None of the numbers in this table were measured. They are the densities of states near the Fermi level of 13 crystals that contain zirconium, computed with PBEsol in FLEUR. One column is different in kind: the mean atomic mass is simply worked out from the formula of each crystal.

```
crystal	DOS within 0.2 eV of the Fermi level (states/eV per atom)	mean atomic mass (u)
Zr2Cu (I4/mcm)	1.272	82.00
Zr2Ir (I4/mcm)	1.182	124.89
Zr2Al (I4/mcm)	1.091	69.81
ZrNi2 (cubic Laves)	1.018	69.54
Zr4AlSn (P-6m2)	0.809	85.10
Zr2W3N5 (I4/mmm)	0.550	80.40
Zr2VN3 (I4/mmm)	0.547	45.90
ZrZnCu2 (Heusler)	0.338	70.92
ZrP (P6_3/mmc)	0.276	61.10
Zr5C2N3 (I4/mmm)	0.270	52.22
Sr2ZrNbO6 (P4/mmm)	0.198	45.54
ZrCu2P2 (P-3m1)	0.143	56.05
ZrMoN2 (Pmm2)	0.112	53.80
```

Of all the crystals in the table, Zr2Cu has the highest density of states near the Fermi level, at 1.272 states/eV per atom, and ZrMoN2 has the lowest, at 0.112 states/eV per atom. The mean atomic mass and the density of states near the Fermi level are broadly linked, in that crystals with a higher mean atomic mass mostly show a higher density of states near the Fermi level. The tendency does not hold everywhere. Compared with Zr2VN3, ZrCu2P2 has a higher mean atomic mass (56.05 u against 45.90 u) but a lower density of states near the Fermi level (0.143 states/eV per atom against 0.547 states/eV per atom). Compare ZrNi2 and ZrZnCu2. Their mean atomic mass hardly differs, at 69.54 u and 70.92 u, while their density of states near the Fermi level is clearly apart, at 1.018 states/eV per atom and 0.338 states/eV per atom.